This table covers 7 crystals of three elements. Their maximum atomic spin moments were calculated with RPBE using PySCF. Relaxed structures served as input, obtained beforehand with PBE. Mean atomic masses in the table come directly from the formulas, not from the calculations.

\begin{tabular}{lrrr}
\hline
crystal & structure & max. spin moment of an atom (μB) & mean atomic mass (u) \\
\hline
GdPtBi & half-Heusler & 7.05 & 187.1 \\
EuCd2Sb2 & P-3m1 & 7.01 & 124.1 \\
EuCd2As2 & P-3m1 & 6.97 & 105.3 \\
Mn3ZnC & Pm-3m & 2.59 & 48.4 \\
Mn3SnC & Pm-3m & 1.52 & 59.1 \\
CoCuC2 & Amm2 & 1.23 & 36.6 \\
TaVSe8 & P422 & 0.85 & 86.4 \\
\hline
\end{tabular}

- A larger maximum atomic spin moment goes, on the whole, with a higher mean atomic mass.
- Against the trend, Mn3ZnC combines a larger maximum atomic spin moment than TaVSe8 (2.59 μB versus 0.85 μB) with a lower mean atomic mass (48.4 u versus 86.4 u).
- Of the crystals listed, GdPtBi has the largest maximum atomic spin moment, 7.05 μB, and TaVSe8 the smallest, 0.85 μB.